We calculated the mean nearest-neighbour distance, Young's modulus and maximum zone-centre phonon frequency without LO shift for 14 crystals of space group Fm-3m with SevenNet-0 in SevenNet 0.13.0. The results are given in the table. The mean atomic mass needed no calculation of the kind described above, since it followed from the formula alone.

| crystal | mean atomic mass (u) | mean nearest-neighbour distance (Å) | Young's modulus (GPa) | max. phonon at Γ, no LO shift (cm⁻¹) |
|---|---|---|---|---|
| Ba2LaPO6 | 54.05 | 2.0697 | 152.0 | 738.4 |
| La2AlRuO6 | 50.19 | 2.0714 | 129.3 | 773.6 |
| NaLaTi2O6 | 35.36 | 2.1127 | 237.3 | 828.2 |
| Ba2CoReO6 | 61.58 | 2.1483 | 85.0 | 674.4 |
| Ba2TaAlO6 | 57.86 | 2.1729 | 206.9 | 739.4 |
| Ba2TaRuO6 | 65.27 | 2.2010 | 157.8 | 730.0 |
| Ba2RuSnO6 | 59.04 | 2.2272 | 165.0 | 689.2 |
| Ba2CeRuO6 | 61.18 | 2.2377 | 131.9 | 681.6 |
| Ba2HfTaO6 | 73.01 | 2.2395 | 190.3 | 631.5 |
| BaSrHf2O6 | 67.79 | 2.2589 | 245.9 | 808.7 |
| BaCaZr2O6 | 45.59 | 2.2796 | 219.3 | 817.2 |
| Cs2LiLaF6 | 52.57 | 2.4343 | 25.2 | 427.0 |
| NiW3 | 152.55 | 2.6930 | 122.9 | 147.2 |
| HfNbIr6 | 178.09 | 2.7884 | 169.3 | 139.5 |

As a rule, though not without exceptions, the crystals with the higher maximum zone-centre phonon frequency without LO shift were those with the lower mean atomic mass. This did not hold for BaSrHf2O6 and Cs2LiLaF6. Although the maximum zone-centre phonon frequency without LO shift was higher for BaSrHf2O6 (808.7 cm⁻¹) than for Cs2LiLaF6 (427.0 cm⁻¹), the mean atomic mass of BaSrHf2O6 (67.79 u) was higher than that of Cs2LiLaF6 (52.57 u). The 11 crystals that contain oxygen had a mean maximum zone-centre phonon frequency without LO shift of 737.5 cm⁻¹, against 237.9 cm⁻¹ for the rest. The maximum zone-centre phonon frequency without LO shift was highest for NaLaTi2O6 and lowest for HfNbIr6, with values of 828.2 cm⁻¹ and 139.5 cm⁻¹.